## Debye temperature, density and Young's modulus across crystals that contain aluminium

The rows hold 9 crystals that contain aluminium. Their Debye temperature, density and Young's modulus are calculated values, obtained with PBE in VASP 6.6.1.

| crystal | structure | elastic Debye temperature (K) | density (g/cm³) | Young's modulus (GPa) |
|---|---|---|---|---|
| AlB2PN2 | I-4m2 | 1119 | 3.1 | 388.7 |
| YAlN2 | P3m1 | 437 | 4.2 | 113.6 |
| Sc3AlN4 | R-3m | 875 | 4.2 | 351.8 |
| YAl3N4 | Cmmm | 829 | 4.6 | 336.7 |
| Al2GaInSb4 | P-4m2 | 245 | 4.8 | 65.6 |
| LiAlTe2 | R-3m | 255 | 4.9 | 60.4 |
| AlInO3 | R32 | 573 | 5.8 | 220.2 |
| LaScAlBiO6 | R3 | 400 | 6.4 | 136.8 |
| AlInAu | half-Heusler | 197 | 8.7 | 63.5 |

Debye temperature and Young's modulus go together, as a rule. A higher Debye temperature mostly comes with a higher Young's modulus. YAlN2 breaks the tendency. With 437 K, its Debye temperature is higher than the 400 K of LaScAlBiO6. Its Young's modulus of 113.6 GPa is lower than the 136.8 GPa of LaScAlBiO6. The mean Debye temperature is 815 K for the 4 crystals that contain nitrogen, and 334 K for the rest.